**Overview of formation energy, band gap and volume per atom for crystals of space group R3**

The table below gives the formation energy, band gap and volume per atom of 13 crystals of space group R3, all calculated with PBEsol in VASP 6.6.1.

```
crystal      formation energy (eV/atom)  band gap (eV)  volume per atom (Å³)
Li2GeTeO6                        -1.715            3.2                 10.47
ZrZn2GeO6                        -2.137            3.1                 10.61
WSn3Pb3O12                       -1.609            2.2                 13.96
NaV2HO6                          -2.010            2.2                 10.76
NaLiVBiO6                        -1.764            1.1                 11.91
Zn5CdO6                          -1.398            0.4                 12.50
Hg2Ge2N3Cl3                      -0.004            0.3                 17.04
V3NiSi4                          -0.503            0.0                 12.51
AlAs2N3                           0.138            0.0                 13.09
GaCuSiSnO6                       -1.791            0.0                 10.19
Ga2AsN3                           0.026            0.0                 12.47
V2MnGaO6                         -2.068            0.0                  9.94
FeRuBi2O6                        -1.150            0.0                 12.11
```

The formation energy ranges from -2.137 eV/atom for ZrZn2GeO6 up to 0.138 eV/atom for AlAs2N3. In most cases a larger volume per atom goes with a higher formation energy, although there are exceptions. The trend breaks down for WSn3Pb3O12 and Ga2AsN3. Although WSn3Pb3O12 has the larger volume per atom of the two (13.96 Å³ and 12.47 Å³), its formation energy is lower than that of Ga2AsN3 (-1.609 eV/atom and 0.026 eV/atom). The same happens with ZrZn2GeO6 and GaCuSiSnO6. ZrZn2GeO6 has the larger volume per atom, at 10.61 Å³ compared with 10.19 Å³, and yet its formation energy is lower, at -2.137 eV/atom compared with -1.791 eV/atom for GaCuSiSnO6. Although Zn5CdO6 and Ga2AsN3 share nearly the same volume per atom, 12.50 Å³ against 12.47 Å³, the formation energy of Zn5CdO6 is -1.398 eV/atom and that of Ga2AsN3 is 0.026 eV/atom, a clear difference.

Calculations of this kind can't tell us whether all of these crystals can actually be made, and some of them exist only on paper.